Crystals of four elements: maximum atomic spin moments

The table below lists the maximum atomic spin moments of 10 crystals of four elements, as calculated with PW91 in SIESTA. Relaxation of the crystal structures was carried out in advance with PBE. Of the quantities listed, only the mean atomic mass is independent of the calculations, since it is fixed by the formula.

| crystal | max. spin moment of an atom (μB) | mean atomic mass (u) |
|---|---|---|
| TiTa8AlC6 (P-6m2) | 0.39 | 99.7 |
| ZnCuSn2O6 (Cm) | 0.58 | 46.2 |
| CdNi3Ge4O8 (Pm) | 1.59 | 44.2 |
| K2NaMoF6 (Fm-3m) | 2.51 | 31.1 |
| La2CoRuO6 (P2_1/c) | 2.53 | 53.4 |
| MgCdCo4O6 (P3m1) | 2.61 | 39.0 |
| Rb2KCrF6 (Fm-3m) | 2.77 | 37.6 |
| VCr2AlO6 (R3) | 2.89 | 27.8 |
| HfFe2PbO6 (R3) | 3.78 | 59.3 |
| LaLu2FeO6 (Amm2) | 3.92 | 64.1 |

Comparing the maximum atomic spin moment with the mean atomic mass across the table reveals no consistent pattern. Of the crystals listed, LaLu2FeO6 has the largest maximum atomic spin moment, at 3.92 μB, and TiTa8AlC6 the smallest maximum atomic spin moment, at 0.39 μB. Calculations such as these do not indicate whether all of the crystals can be made. Certain of them exist solely on paper.